## Point defects in crystals that contain potassium: substitution energy and change in volume per atom

For 10 point defects in crystals that contain potassium, we calculated the substitution energy and change in volume per atom with SevenNet-l3i5 in SevenNet, and the results are listed in the table.

```
crystal   crystal structure                                                                 defect  substitution energy (eV)  change in volume (%)
KLuS2                  C2/m  Bi-doped, −1.5% biaxial strain in the (10-10) plane, cell of 36 atoms                      4.50                   1.8
KLaTa2O6             P4/mmm                                              F-doped, cell of 30 atoms                      1.11                   1.0
KLaTi2O6             P4/mmm                                              N-doped, cell of 40 atoms                      4.81                   0.6
K2TaBiO6              Fm-3m                                              F-doped, cell of 30 atoms                     -2.11                   2.9
KLiTe                P4/nmm    Ni-doped, +1.5% biaxial strain in the (001) plane, cell of 24 atoms                      2.22                  -0.7
K2NaCl3               P-3m1                                              O-doped, cell of 24 atoms                      2.88                  -1.8
KLaF4                Pmn2_1                                             Ca-doped, cell of 24 atoms                     -0.50                  -3.8
K2PtCl4              P4/mmm                                              S-doped, cell of 28 atoms                      1.69                  -0.2
KInP2S7                  C2                                             Ge-doped, cell of 33 atoms                      0.27                   2.4
K2TaSbO6              Fm-3m                                              N-doped, cell of 40 atoms                      4.76                   0.7
```

In this table there is no clear relation between change in volume per atom and substitution energy. Of all the crystals listed, N-doped KLaTi2O6 has the highest substitution energy (4.81 eV) and F-doped K2TaBiO6 the lowest (-2.11 eV). The defect energies assume neutral defects and atoms exchanged with the pure elements.